# Table of change in volume per atom and distance to the site's neighbours for point defects in crystals that contain sodium

The table lists the change in volume per atom and distance to the site's neighbours of 13 point defects in crystals that contain sodium. All values were calculated with PET-OMat-S in UPET.

\begin{tabular}{lrrrr}
\hline
crystal & crystal structure & defect & change in volume (\%) & mean distance to neighbours (Å) \\
\hline
Na2PdC2 & P-3m1 & Ir-doped, cell of 30 atoms & 0.23 & 1.969 \\
Na2FeO4 & Cmcm & 25\% Mg & -8.92 & 2.118 \\
NaH & I4/mmm & Cd-doped, +1\% biaxial strain in the (001) plane, cell of 32 atoms & -0.23 & 2.256 \\
NaMnP & P4/nmm & 12.5\% S & -0.07 & 2.312 \\
Na2TaO3 & C2/m & Ca-doped, cell of 36 atoms & 0.46 & 2.386 \\
NaMnCl3 & R-3 & Al-doped, cell of 30 atoms & -0.40 & 2.386 \\
Na2TiCuS4 & P-6m2 & 25\% Cl & 2.00 & 2.387 \\
Na2Cd3S4 & P-43m & Pt-doped, cell of 36 atoms & -2.15 & 2.446 \\
NaF & rock salt & Cd-doped, cell of 32 atoms & 3.53 & 2.485 \\
NaYS2 & R-3m & Mg-doped, cell of 28 atoms & -1.83 & 2.720 \\
Na2AgBi3S6 & C2/m & Sb-doped, cell of 24 atoms & -0.76 & 2.788 \\
NaS & P-62m & 5.56\% Cl & 1.31 & 2.866 \\
Na2Mn2SbAs & P4mm & Mg-doped, cell of 24 atoms & -1.32 & 2.949 \\
\hline
\end{tabular}

In this table, the distance to the site's neighbours says little about the change in volume per atom. A similar distance to the site's neighbours does not mean a similar change in volume per atom. Pt-doped Na2Cd3S4 and Cd-doped NaF have 2.446 Å and 2.485 Å, but -2.15 % and 3.53 %.